Computed band gaps for crystals that contain tantalum

I calculated the band gaps of 6 crystals that contain tantalum with MS2, using VASP 6.6.1, and collect the results in the table below. Before these calculations, I had relaxed all structures with r2SCAN. I obtained the mean atomic mass from the chemical formula alone, not from the calculations.

| crystal | band gap (eV) | mean atomic mass (u) |
|---|---|---|
| LaTiTaNbO8 (P2) | 0.59 | 49.1 |
| Ta4V6SiSn (P-3m1) | 0.00 | 98.0 |
| TaCu3Se2S2 (Cmm2) | 1.83 | 74.2 |
| Na2TaNbO6 (R3) | 3.04 | 41.6 |
| TaPb2BiO6 (P4/mmm) | 0.00 | 90.0 |
| Ta3NbC2 (P3m1) | 0.00 | 110.0 |

I observe a general tendency for the band gap to be smaller in crystals whose mean atomic mass is higher, with some exceptions. I find a departure from this tendency in TaCu3Se2S2 and LaTiTaNbO8. The mean atomic mass is 74.2 u for TaCu3Se2S2 and 49.1 u for LaTiTaNbO8, so it is higher for TaCu3Se2S2, yet the band gap of TaCu3Se2S2, 1.83 eV, is larger than the 0.59 eV of LaTiTaNbO8.